Using GPAW with PBEsol+D3(BJ), the band gaps of 8 crystals that contain selenium were calculated, and they are listed in the following table. The calculations used crystal structures that had been relaxed beforehand with PBE+D3(BJ). The mean atomic mass was not calculated with the method above. It follows from the chemical formula.

```
crystal,structure,band gap (eV),mean atomic mass (u)
Al4TeSe2S,P3m1,0.5,53.19
GaSe,R3m,0.7,74.35
CuSe,Cmcm,0.0,71.26
Ga4TeSe2S,P3m1,0.5,74.56
In4TeSe2S,P3m1,0.2,97.11
GaInTeSe,P3m1,0.0,97.78
GaIn3Se4,P3m1,0.3,91.26
CuSe,wurtzite,0.0,71.26
```

No clear connection between the band gap and the mean atomic mass can be seen in this table.

Some of the crystals considered here exist only on paper, and the calculations do not show whether all of them can be made.